**Densities of states near the Fermi level for a set of crystals that contain bismuth**

The following table gathers calculated densities of states near the Fermi level for 11 crystals that contain bismuth. The calculations were performed in CP2K 2026.2 at the LDA level. Structural relaxation had been carried out in advance with r2SCAN. The column giving the mean atomic mass is derived from the formula, not from the calculations.

```
crystal	mean atomic mass (u)	DOS within 0.2 eV of the Fermi level (states/eV per atom)
Zr3Bi (P6_3/mmc)	120.66	1.238
InNi4Bi (P-6m2)	93.10	0.755
Ni4Sn2BiSb (I4/mmm)	100.37	0.660
InNi3Bi (P-6m2)	99.98	0.650
Zr6GeBi2 (P-62m)	115.33	0.529
Cr3NiBi4 (P-3m1)	131.33	0.512
RbV2BiO6 (I-42m)	49.23	0.423
CaBi2 (Cmcm)	152.68	0.359
InAg4Bi (P-6m2)	125.88	0.286
La2BiO2 (I4/mmm)	103.76	0.157
ScBiS2 (C2/c)	79.51	0.136
```

The extremes of density of states near the Fermi level are found in Zr3Bi (1.238 states/eV per atom) and ScBiS2 (0.136 states/eV per atom). No evident connection between the mean atomic mass and the density of states near the Fermi level emerges from these values.